## Films that contain caesium and their minimum direct gap and mean nearest-neighbour distance

LDA calculations performed in VASP provide the minimum direct gap and mean nearest-neighbour distance of the 8 films that contain caesium collected here.

| crystal | crystal structure | film | minimum direct gap (eV) | mean nearest-neighbour distance (Å) |
|---|---|---|---|---|
| CsCl(110) | CsCl type | 8.4 Å | 4.42 | 3.4126 |
| CsRb2Cl3(110) | – | 8 Å, Rb at the surface | 4.15 | 3.3319 |
| Cs2ICl(11-20) | R-3m | 10.0 Å | 3.60 | 3.3764 |
| CsPbBr3(010) | Pnma | 4.5 Å | 3.11 | 2.9790 |
| CsTl2Cl3(110) | – | 8 Å, Tl at the surface | 2.59 | 3.2601 |
| CsICl2(11-20) | R-3m | 9.0 Å | 2.17 | 2.7607 |
| CsSc3Au2Te6(110) | C2/m | 4.0 Å | 0.80 | 2.7827 |
| CsAg2Cl3(110) | – | 8 Å, Ag at the surface | 0.53 | 2.9716 |

A larger minimum direct gap is, for most entries, accompanied by a larger mean nearest-neighbour distance. Compared with CsAg2Cl3(110), CsICl2(11-20) combines a larger minimum direct gap (2.17 eV versus 0.53 eV) with a smaller mean nearest-neighbour distance (2.7607 Å versus 2.9716 Å), contrary to the tendency stated above. The minimum direct gap ranges from 0.53 eV for CsAg2Cl3(110) to 4.42 eV for CsCl(110).